# Calculated lattice parameter a, elastic constant C12, elastic constant C44 and elastic constant C33 of crystals of space group P4/mmm

The table below lists the lattice parameter a, elastic constant C12, elastic constant C44 and elastic constant C33 of 7 crystals of space group P4/mmm, calculated with optPBE-vdW in VASP.

| crystal | a (Å) | C12 (GPa) | C44 (GPa) | C33 (GPa) |
|---|---|---|---|---|
| MnAl2 | 4.26 | 3.03 | 68 | 287.15 |
| MnGa2 | 4.29 | -2.68 | 59 | 264.20 |
| InAuPd2 | 4.20 | 99.38 | 65 | 176.64 |
| InNi2Au | 4.07 | 97.48 | 76 | 169.45 |
| MnIn2 | 4.72 | 7.56 | 28 | 146.63 |
| InCu2Au | 4.19 | 78.86 | 46 | 112.72 |
| InAg2Au | 4.19 | 85.20 | 22 | 97.26 |

In general, a higher elastic constant C12 goes with a smaller lattice parameter a, although the trend is not strict. One counterexample is InAuPd2, whose elastic constant C12 of 99.38 GPa is higher than that of InCu2Au (78.86 GPa). Its lattice parameter a of 4.20 Å is nevertheless larger than the 4.19 Å found for InCu2Au.